### Volume per atom and density of crystals with the hcp structure

Below are the volume per atom and density of 8 crystals with the hcp structure. None of these numbers are measured. They come from LDA calculations done in ABINIT.

```
crystal  volume per atom (Å³)  density (g/cm³)
Be                        7.6              2.0
Al                       15.9              2.8
Y                        30.1              4.9
In                       24.7              7.7
Zn                       13.4              8.1
Cu                       10.9              9.7
Pd                       14.2             12.4
Pt                       14.8             21.8
```

Of all the entries, Y comes out with the largest volume per atom (30.1 Å³) and Be with the smallest (7.6 Å³). The density does not say much about the volume per atom here. The two do not follow any clear pattern. The relation used here is simple. Density equals mean atomic mass over volume per atom, and with u and Å³ as units the factor 1.6605 converts the result to g/cm³.